**Distance to the site's neighbours and change in volume per atom results for point defects in crystals that contain molybdenum**

All values in this table were calculated with PBE+D3(BJ), using VASP. It covers the distance to the site's neighbours and change in volume per atom of 12 point defects in crystals that contain molybdenum.

```
crystal     crystal structure                                                              defect  mean distance to neighbours (Å)  change in volume (%)
TaMoS4                  P-6m2                    25% As, −1.2% biaxial strain in the (0001) plane                           2.7870                   4.9
VW2MoS8                  P3m1                                                            12.5% Sb                           2.8959                   3.2
WMoSe2S2                P-6m2                                          Br-doped, cell of 24 atoms                           2.6479                   1.1
Mo2TeSe3                 P3m1                                                            12.5% Ta                           2.5691                   0.4
Mo4Te3SeS4               P3m1                                                            8.33% Cl                           2.5094                   0.1
TaMoTe2S2               P-6m2                                           V-doped, cell of 24 atoms                           2.7236                   0.0
MoTeSe                 P6_3mc  Cl-doped, +1% biaxial strain in the (0001) plane, cell of 24 atoms                           2.5053                  -0.2
MoSe2                P6_3/mmc  Ta-doped, −2% biaxial strain in the (0001) plane, cell of 24 atoms                           2.5456                  -0.2
MoS2                 P6_3/mmc  In-doped, +1% biaxial strain in the (0001) plane, cell of 24 atoms                           2.5351                  -0.3
NbMoSe2S2                P3m1                                          As-doped, cell of 24 atoms                           2.5669                  -0.6
VMoSe4                  P-6m2                                          Cr-doped, cell of 24 atoms                           2.4518                  -1.0
Ta2Mo2Se7S               P3m1                                                            14.3% As                           2.5500                  -1.4
```

VW2MoS8 with 12.5% Sb came out with the largest distance to the site's neighbours, 2.8959 Å. At the other end, Cr-doped VMoSe4 gave 2.4518 Å. Crystals with a larger change in volume per atom generally had a larger distance to the site's neighbours as well. Mo4Te3SeS4 with 8.33% Cl and As-doped NbMoSe2S2 went against this trend. Mo4Te3SeS4 with 8.33% Cl had the larger change in volume per atom of the two (0.1 % against -0.6 %), yet its distance to the site's neighbours was smaller: 2.5094 Å against 2.5669 Å. A mean distance to the site's neighbours of 2.5433 Å was found for the 8 crystals that contain selenium, compared with 2.7354 Å for the remainder.